The table holds the minimum direct gap, ionisation energy and electron affinity of 11 films that contain yttrium. All values are my own calculations with PBEsol, run in Quantum ESPRESSO.

```
crystal          crystal structure                    film  minimum direct gap (eV)  ionisation energy (eV)  electron affinity (eV)
YGa3O6(0001)                     –   9 Å, Y at the surface                    1.649                    2.52                   1.057
YF3(10-10)                   P-3m1                  13.6 Å                    7.355                    8.96                   1.746
YInP2(110)                       –   8 Å, Y at the surface                    0.692                    4.46                   3.944
Y2ScGaN4(11-20)                  –  8 Å, Ga at the surface                    1.390                    3.49                   2.105
Y2Sc3N5(110)                I4/mmm                   4.7 Å                    0.378                    3.04                   2.661
YSc2InN4(100)                I-4m2                   6.9 Å                    0.874                    3.77                   2.895
La3YO6(11-20)                 P3m1                   5.8 Å                    2.620                    3.81                   1.302
YAl2N3(110)                 Cmc2_1                  15.0 Å                    2.155                    3.79                   1.639
Y2ScAlO6(11-20)                R-3                   5.5 Å                    3.792                    6.10                   2.380
YTaO4(010)                    P2/c                  16.3 Å                    4.217                    7.63                   3.523
YScAlN3(11-20)                P3m1                   8.0 Å                    0.943                    3.22                   2.521
```

Of all entries, YF3(10-10) comes out with the highest ionisation energy (8.96 eV), while YGa3O6(0001) has the lowest (2.52 eV). Crystals with a larger minimum direct gap mostly have a higher ionisation energy as well, though not without exceptions. Compare YGa3O6(0001) with YInP2(110): the first has the larger minimum direct gap (1.649 eV against 0.692 eV) and still the lower ionisation energy (2.52 eV against 4.46 eV). I get a mean ionisation energy of 3.46 eV for the 5 crystals that contain nitrogen and 5.58 eV for the remaining ones.